### Table of electron affinity, band gap and ionisation energy for films with (100) faces

This table holds electron affinity, band gap and ionisation energy for 8 films with (100) faces. The values come from PBEsol calculations run in GPAW 26.7.0.

```
crystal,crystal structure,film,electron affinity (eV),band gap (eV),ionisation energy (eV)
GeSn(100),Pmma,"6.5 Å, H-capped",3.7,0.9,4.565
NaHS(100),P2_1/m,11.3 Å,2.0,3.0,4.980
Zn2HgSe3(100),Imm2,6.1 Å,4.1,1.4,5.565
YSc2InN4(100),I-4m2,9.3 Å,2.8,1.0,3.775
MgSiO3(100),–,"10 Å, Si at the surface",3.3,3.2,6.551
Cu2GeSe2S(100),Cmc2_1,11.5 Å,4.3,0.5,4.768
SiGe(100),I-4m2,"3.9 Å, H-capped",3.0,1.9,4.936
YMnO3(100),Pnma,5.6 Å,3.9,1.0,4.949
```

- The ionisation energy and the band gap tend to rise together: a higher ionisation energy usually comes with a larger band gap.
- Cu2GeSe2S(100) and YSc2InN4(100) go against this. The ionisation energy is 4.768 eV for Cu2GeSe2S(100) and 3.775 eV for YSc2InN4(100), while the band gap is 0.5 eV for Cu2GeSe2S(100) and 1.0 eV for YSc2InN4(100), so Cu2GeSe2S(100) has the smaller band gap despite its higher ionisation energy.
- MgSiO3(100) tops the table in ionisation energy with 6.551 eV, while YSc2InN4(100) comes last with 3.775 eV.